# Crystals that contain oxygen: formation energy and elastic constant C12

Here are 12 crystals that contain oxygen, each with its formation energy and elastic constant C12 as calculated by vdW-DF-C09. The calculations were run in SIESTA.

```
crystal	structure	formation energy (eV/atom)	C12 (GPa)
NiH2O2	P-3m1	-0.97	84
IrO2	Pa-3	-1.10	250
CdH2O2	P-3m1	-1.17	67
SnPbO2	P4/nmm	-1.29	74
RuO2	Pa-3	-1.39	223
Sr3SiO	Pm-3m	-1.60	23
MgHgO2	R-3m	-1.75	47
WO3	ReO3 type	-2.30	43
LuGaO3	cubic perovskite	-2.66	116
YGaO3	cubic perovskite	-2.82	112
Sr2SiO4	I4/mmm	-3.17	91
TiO2	Pa-3	-3.30	184
```

Of all the crystals in the table, IrO2 has the highest elastic constant C12, at 250 GPa, and Sr3SiO has the lowest, at 23 GPa. The formation energy does not appear to follow the elastic constant C12 in any clear way for this set of crystals.